Table of density of states near the Fermi level, formation energy, volume per atom and density for crystals that contain titanium

PBE calculations in VASP 6.6.1 give the density of states near the Fermi level, formation energy, volume per atom and density of the 8 crystals that contain titanium listed here.

```
crystal      structure  DOS within 0.2 eV of the Fermi level (states/eV per atom)  formation energy (eV/atom)  volume per atom (Å³)  density (g/cm³)
LiTiO2          P4/mmm                                                      0.295                       -2.63                   8.8              4.1
TiV2C3           P-3m1                                                      0.448                       -0.63                   9.4              5.5
ScTiCN             R3m                                                      0.112                       -1.27                  10.9              4.5
TiRuBi2O6         Pmm2                                                      0.350                       -1.45                  13.2              8.3
TiCu4W           F-43m                                                      1.166                        0.20                  13.3             10.1
Ti3Co3SiGe2        P-6                                                      0.779                       -0.66                  13.5              6.7
Ba2TiNbO6       P4/mmm                                                      0.223                       -2.99                  13.6              6.2
Ti3TaSi3Ge          Pm                                                      0.557                       -0.62                  15.3              6.5
```

- Formation energy and density of states near the Fermi level tend to rise together, with a higher formation energy mostly paired with a higher density of states near the Fermi level.
- Compare ScTiCN with LiTiO2: formation energy -1.27 eV/atom against -2.63 eV/atom, density of states near the Fermi level 0.112 states/eV per atom against 0.295 states/eV per atom. The formation energy of ScTiCN is higher, and still its density of states near the Fermi level is lower.
- Of all entries, TiCu4W has the highest density of states near the Fermi level (1.166 states/eV per atom) and ScTiCN the lowest (0.112 states/eV per atom).
- The 3 crystals that contain oxygen have a mean density of states near the Fermi level of 0.289 states/eV per atom, the others one of 0.612 states/eV per atom.